# Results for crystals that contain magnesium: maximum zone-centre phonon frequency without LO shift and band gap

Using the unnamed code with r2SCAN, we calculated the maximum zone-centre phonon frequency without LO shift and band gap of 16 crystals that contain magnesium. The table summarizes the values.

| crystal | max. phonon at Γ, no LO shift (cm⁻¹) | band gap (eV) |
|---|---|---|
| CaMgC4 (Cmmm) | 1987.5 | 2.3 |
| MgNb2Pb3O9 (P-3m1) | 827.3 | 3.1 |
| Mg3ZnSn2O8 (R-3m) | 720.6 | 1.9 |
| MgTiN2 (R-3m) | 696.8 | 0.6 |
| Mg2VGaP4 (I-4) | 417.8 | 0.3 |
| Mg2Zn3SeS4 (R3m) | 407.6 | 2.3 |
| MgCu2SnS4 (I-42m) | 367.3 | 0.6 |
| KMgP (P4/nmm) | 347.3 | 2.3 |
| Mg3ZnS4 (P-43m) | 344.6 | 3.6 |
| Y3MgN (Pm-3m) | 327.9 | 0.0 |
| MgCdHg3Se5 (Imm2) | 288.3 | 0.3 |
| MgHg4Se5 (I-4m2) | 284.9 | 0.0 |
| NaMgGe (P4/nmm) | 282.9 | 0.0 |
| MgWSe4 (P2/c) | 274.5 | 0.0 |
| MgZn (WC type) | 262.3 | 0.0 |
| MgScTlAg (F-43m) | 211.8 | 0.0 |

Of the crystals in the table, CaMgC4 has the highest maximum zone-centre phonon frequency without LO shift, at 1987.5 cm⁻¹, and MgScTlAg has the lowest, at 211.8 cm⁻¹. The maximum zone-centre phonon frequency without LO shift and the band gap mostly move in the same direction. A crystal with a higher maximum zone-centre phonon frequency without LO shift usually also has a larger band gap. Comparing Mg3ZnSn2O8 with Mg3ZnS4 shows an exception. The maximum zone-centre phonon frequency without LO shift of Mg3ZnSn2O8 is higher (720.6 cm⁻¹ against 344.6 cm⁻¹), while its band gap is smaller (1.9 eV against 3.6 eV).